Calculations with PET-OMat-S in UPET yield the shear modulus and mean nearest-neighbour distance of 7 crystals that contain yttrium, which the table collects.

```
crystal	shear modulus (GPa)	mean nearest-neighbour distance (Å)
YInN2 (Pm)	82.43	2.3689
YScAlN3 (Cm)	104.50	2.1380
NaYInAg (P4mm)	11.63	3.1692
LuYCo4 (F-43m)	28.62	2.6506
LuYZn17 (R3m)	43.70	2.6255
YMn2Sb2 (P-3m1)	9.13	2.7856
Y3Au3SeS5 (R3)	12.11	2.5897
```

The highest shear modulus in the table belongs to YScAlN3, the lowest shear modulus to YMn2Sb2. A larger mean nearest-neighbour distance is, for the most part, accompanied by a lower shear modulus. NaYInAg and YMn2Sb2 depart from this pattern. The mean nearest-neighbour distance is larger for NaYInAg (3.1692 Å) than for YMn2Sb2 (2.7856 Å), yet the shear modulus of NaYInAg, at 11.63 GPa, is higher than the 9.13 GPa found for YMn2Sb2.